## Comparing crystals of space group R-3c by band gap on the k-point mesh, volume per atom and formation energy

In this example, VASP and PBE+U were used to calculate the band gap on the k-point mesh, volume per atom and formation energy for 9 crystals of space group R-3c, and the results are collected in the table below. Zero stands for any gap under 0.1 eV.

<table>
<tr><th>crystal</th><th>gap on the k-point mesh (eV)</th><th>volume per atom (Å³)</th><th>formation energy (eV/atom)</th></tr>
<tr><td>BaSr3VO6</td><td>1.33</td><td>15.7</td><td>-2.914</td></tr>
<tr><td>Ba3NiIrO6</td><td>0.00</td><td>15.6</td><td>-2.242</td></tr>
<tr><td>Sr3GdRhO6</td><td>2.06</td><td>14.8</td><td>-2.900</td></tr>
<tr><td>Sr3VCuO6</td><td>0.74</td><td>13.7</td><td>-2.612</td></tr>
<tr><td>Sr3CrNiO6</td><td>1.20</td><td>13.5</td><td>-2.532</td></tr>
<tr><td>Sr3FeCoO6</td><td>2.30</td><td>13.1</td><td>-2.460</td></tr>
<tr><td>NiCu3O3</td><td>0.00</td><td>12.6</td><td>-0.617</td></tr>
<tr><td>Ca3FeRuO6</td><td>0.00</td><td>12.3</td><td>-2.494</td></tr>
<tr><td>Mg3VRhO6</td><td>1.01</td><td>11.6</td><td>-2.236</td></tr>
</table>

Next, compare formation energy and volume per atom. In this table, a higher formation energy usually goes along with a smaller volume per atom. Exceptions do occur, such as Ba3NiIrO6 compared with Sr3CrNiO6. With -2.242 eV/atom against -2.532 eV/atom, Ba3NiIrO6 has the higher formation energy, but its volume per atom (15.6 Å³) is larger than that of Sr3CrNiO6 (13.5 Å³).